# Outward shift of the neighbours, maximum shift of a host atom and maximum gap near the Fermi level of point defects in crystals that contain germanium

This table brings together 8 point defects in crystals that contain germanium and reports their outward shift of the neighbours, maximum shift of a host atom and maximum gap near the Fermi level, which we compute with PBE in GPAW.

\begin{tabular}{lrrrrr}
\hline
crystal & crystal structure & defect & mean outward shift of neighbours (Å) & max. shift of a host atom (Å) & max. gap near the Fermi level (eV) \\
\hline
Ge2SeS & – & Ge vacancy (next to 2 S and 1 Se), sheet, cell of 31 atoms & 0.32 & 0.35 & 1.2 \\
Si2Ge3SnN8 & Pm & Ge vacancy (site 3 of 3), cell of 27 atoms & -0.06 & 0.34 & 1.1 \\
GeC7 & P-43m & C-on-Ge antisite, cell of 64 atoms & -0.24 & 0.24 & 2.4 \\
Si3Ge3N8 & R-3m & Ge vacancy (4-fold site), cell of 27 atoms & 0.16 & 0.20 & 2.2 \\
Ge3N4 & I-43d & N vacancy, cell of 27 atoms & -0.09 & 0.14 & 0.8 \\
GeO2 & P4\_2/mnm & O vacancy, cell of 23 atoms & -0.04 & 0.10 & 1.1 \\
Si4Ge3 & Cm & Ge-on-Si antisite (site 4 of 8), cell of 28 atoms & 0.04 & 0.05 & 0.5 \\
Si4Ge & R-3m & Si-on-Ge antisite, cell of 30 atoms & -0.04 & 0.05 & 0.6 \\
\hline
\end{tabular}

The table shows a tendency for the maximum gap near the Fermi level to increase along with the maximum shift of a host atom. The Ge vacancy in Ge2SeS and the C-on-Ge antisite in GeC7 run against this trend: the Ge vacancy in Ge2SeS has the larger maximum shift of a host atom (0.35 Å against 0.24 Å), yet its maximum gap near the Fermi level is smaller, 1.2 eV against 2.4 eV. We also find the reverse behaviour for the Ge vacancy in Si2Ge3SnN8 and the Ge vacancy in Si3Ge3N8: the maximum shift of a host atom of the Ge vacancy in Si2Ge3SnN8 (0.34 Å) is larger than that of the Ge vacancy in Si3Ge3N8 (0.20 Å), but the maximum gap near the Fermi level of the Ge vacancy in Si2Ge3SnN8 (1.1 eV) is smaller than that of the Ge vacancy in Si3Ge3N8 (2.2 eV). The C-on-Ge antisite in GeC7 has the largest maximum gap near the Fermi level in the table, 2.4 eV, and the Ge-on-Si antisite in Si4Ge3 the smallest, 0.5 eV.